The band gap and density of crystals that contain thallium

For 10 crystals that contain thallium, we calculated the band gap and density with PBE, using ABINIT 10.8.3, and gathered the results in the table.

```
crystal    structure  band gap (eV)  density (g/cm³)
TlO4F          F-43m          0.000            4.705
In2TlSbS4      I-42m          0.707            4.756
InTl2SbS4      I-42m          0.910            5.305
Tl2SiF6        Fm-3m          5.024            5.606
TlCl       rock salt          2.563            5.724
Tl3SbS4        I-43m          1.424            5.839
ScZnTlC2       P-4m2          0.000            6.473
CaTl       CsCl type          0.000            6.837
LuTlS2          R-3m          1.218            7.227
GaTlBi2       P4/mmm          0.000            9.678
```

There is no clear trend linking density and band gap among these crystals. Split the table in two. The 3 crystals that contain antimony average 5.300 g/cm³ in density, the others 6.607 g/cm³.

With PBE, calculated band gaps are usually lower than the measured ones.